## Fermi velocities of crystals that contain lithium

For 11 crystals that contain lithium we calculated the Fermi velocities with PBE in VASP, and the table collects those values. We took the structures as relaxed with PBEsol and then ran the calculations on them. The mean atomic mass column is just worked out from the formula of each crystal.

| crystal | structure | mean Fermi velocity (×10⁵ m/s) | mean atomic mass (u) |
|---|---|---|---|
| LiZn | CsCl type | 10.412 | 36.16 |
| Li2AlAg | F-43m | 9.977 | 37.18 |
| Li2InPd | F-43m | 8.887 | 58.78 |
| LiBeCuIr | F-43m | 8.629 | 67.93 |
| Li2GaPt | F-43m | 8.627 | 69.67 |
| Li3Cd | Fm-3m | 7.858 | 33.31 |
| LiMoO2 | R-3m | 6.583 | 33.72 |
| LiTiO2 | R-3m | 3.785 | 21.70 |
| LiNiSO | P3m1 | 3.045 | 28.42 |
| LiCuO2 | P3m1 | 1.245 | 25.62 |
| LiFeO2 | R-3m | 0.533 | 23.70 |

So Fermi velocity and mean atomic mass tend to rise together, and a higher Fermi velocity generally means a higher mean atomic mass. Against the trend, LiZn has a higher Fermi velocity than Li2GaPt, 10.412 ×10⁵ m/s against 8.627 ×10⁵ m/s, and a mean atomic mass that is lower, 36.16 u against 69.67 u. Likewise for Li2AlAg and LiBeCuIr: Li2AlAg comes with the higher Fermi velocity (9.977 ×10⁵ m/s versus 8.629 ×10⁵ m/s), and still the mean atomic mass of Li2AlAg is lower than that of LiBeCuIr, 37.18 u as opposed to 67.93 u. The Fermi velocity spans from 0.533 ×10⁵ m/s for LiFeO2 up to 10.412 ×10⁵ m/s for LiZn.